**Computed band gap and maximum atomic spin moment, crystals of four elements**

For 8 crystals of four elements, the table shows band gap and maximum atomic spin moment. These are results of PBE calculations run in CP2K. Crystal structures were relaxed with r2SCAN before these calculations. The mean atomic mass comes from the formula, not from the calculations.

| crystal | structure | band gap (eV) | max. spin moment of an atom (μB) | mean atomic mass (u) |
|---|---|---|---|---|
| LaMnSbO | P4/nmm | 0.440 | 4.252 | 82.9 |
| TaFePb2O6 | C2/m | 0.535 | 4.192 | 74.7 |
| Sr2NiWO6 | I4/m | 1.309 | 1.639 | 51.4 |
| Hf2TiVO8 | Cm | 0.210 | 1.047 | 48.6 |
| La2TiFeO6 | Amm2 | 0.842 | 3.647 | 47.8 |
| BaTiFe2O6 | R3 | 0.950 | 3.901 | 39.3 |
| CaMgNi4O8 | I-4 | 0.214 | 0.754 | 30.5 |
| KNaNiF4 | I4mm | 2.042 | 1.601 | 28.1 |

At the top of the range in maximum atomic spin moment stands LaMnSbO, with 4.252 μB. At the bottom stands CaMgNi4O8, with 0.754 μB. The mean atomic mass and the maximum atomic spin moment broadly rise together in this table. Not every pair follows the tendency. Sr2NiWO6 has a higher mean atomic mass than BaTiFe2O6 (51.4 u and 39.3 u), but its maximum atomic spin moment is smaller (1.639 μB and 3.901 μB).

Whether every one of these crystals can actually be made is not something these calculations reveal. Some are known only on paper.